### Mean nearest-neighbour distance, density of states near the Fermi level and formation energy for a set of crystals that contain carbon

For 21 crystals that contain carbon, the mean nearest-neighbour distance, density of states near the Fermi level and formation energy were calculated with PBEsol, using Quantum ESPRESSO, and the results are collected in the following table. The column of mean atomic mass is obtained from the formula of each crystal rather than from the calculations.

```
crystal	mean atomic mass (u)	mean nearest-neighbour distance (Å)	DOS within 0.2 eV of the Fermi level (states/eV per atom)	formation energy (eV/atom)
TiRuWC (P6_3mc)	86.20	2.2395	0.64	-0.361
Mo2Si2CN (Cmmm)	45.68	1.9660	0.55	0.340
Nb2CN (Pmmn)	52.96	2.1820	0.41	-0.938
HfVWC2 (R3m)	87.46	2.1191	0.32	-0.475
Ta3Nb2C5 (Cm)	78.87	2.2498	0.80	-0.236
ZrTi2WC4 (R-3m)	52.36	2.1813	0.28	-0.684
Zr4CN3 (C2/m)	52.37	2.2816	0.29	-1.744
La6InCdC2 (P4/mmm)	108.47	2.7938	1.00	-0.229
Ta3Nb2C5 (C2/m)	78.87	2.2129	0.34	-0.665
Nb2VCN2 (C2)	46.13	2.1566	0.52	-0.962
AgBC (P6_3/mmc)	43.56	1.9887	0.15	0.354
TaSiC2 (P-4m2)	58.26	1.9618	0.51	0.210
SnC (rock salt)	65.36	2.3726	0.42	1.197
TaWMo2C4 (P3m1)	75.59	2.1862	0.34	-0.248
VMoSiC (P3m1)	46.75	2.2222	0.73	-0.252
Hf3TiC4 (Cmmm)	78.92	2.2512	0.14	-0.957
Si3Ge4C (P3m1)	48.35	2.2369	0.11	0.324
Zr2CN (P4/nmm)	52.12	2.2760	0.22	-1.489
Sc2Nb2CN3 (R-3m)	41.22	2.2012	0.33	-1.292
TaVCN (Pmm2)	64.48	2.1284	0.71	-0.739
Sc2CO (R-3m)	29.48	2.2544	0.09	-2.002
```

The mean atomic mass and the mean nearest-neighbour distance show no discernible correlation here. At the extremes of the table are La6InCdC2, whose mean nearest-neighbour distance of 2.7938 Å is the largest mean nearest-neighbour distance listed, and TaSiC2, whose mean nearest-neighbour distance of 1.9618 Å is the smallest mean nearest-neighbour distance.